**A table of maximum atomic spin moments for crystals with the rock-salt structure**

This table gives calculated maximum atomic spin moments for 9 crystals with the rock-salt structure. The calculations used PBEsol and were run in FLEUR MaX-R8.1. The geometries used here had been relaxed with PBE first. The mean atomic mass is not a calculated result. It follows from the formula.

```
crystal  mean atomic mass (u)  max. spin moment of an atom (μB)
TbTe                    143.3                              5.59
ErAs                    121.1                              2.62
TbSe                    119.0                              5.62
TbS                      95.5                              5.66
MnTe                     91.3                              4.24
NdS                      88.2                              3.43
TbO                      87.5                              5.68
TbN                      86.5                              6.02
NiSe                     68.8                              0.00
```

The mean atomic mass and the maximum atomic spin moment show no clear relation in this table. Of all entries, TbN has the largest maximum atomic spin moment (6.02 μB) and NiSe the smallest maximum atomic spin moment (0.00 μB). The mean atomic mass of NdS (88.2 u) is close to that of TbN (86.5 u). Their maximum atomic spin moment, however, differs clearly, at 3.43 μB against 6.02 μB.